### Crystals that contain gallium: effective electron mass, effective hole mass and minimum direct gap

The table lists the effective electron mass, effective hole mass and minimum direct gap of 6 crystals that contain gallium, as calculated with RPBE+D3 in GPAW. Prior to these calculations, the structures had been relaxed with PBE.

| crystal | structure | electron mass (mₑ) | hole mass (mₑ) | minimum direct gap (eV) |
|---|---|---|---|---|
| AlGa3O6 | Cm | 0.267 | 3.4 | 2.59 |
| Al5GaN6 | P31m | 0.283 | 0.7 | 3.67 |
| AlGa2N3 | P6_3mc | 0.207 | 0.6 | 2.45 |
| AlGa2P3 | P6_3mc | 0.342 | 0.3 | 1.67 |
| AlGaInP3 | P3m1 | 0.127 | 0.2 | 1.14 |
| AlGa2As3 | P6_3mc | 0.049 | 0.1 | 0.66 |

AlGa2P3 has the largest effective electron mass of the table, 0.342 mₑ, and AlGa2As3 the smallest, 0.049 mₑ. The effective electron mass mostly increases along with the minimum direct gap.

AlGa3O6 does not follow this tendency. Compared with AlGa2P3, it has the larger minimum direct gap (2.59 eV against 1.67 eV), but the smaller effective electron mass (0.267 mₑ against 0.342 mₑ). For AlGa2N3 0.207 mₑ, AlGa2P3 0.342 mₑ, AlGa2As3 0.049 mₑ, differing only in one element taken down a group, no consistent direction of the effective electron mass is found.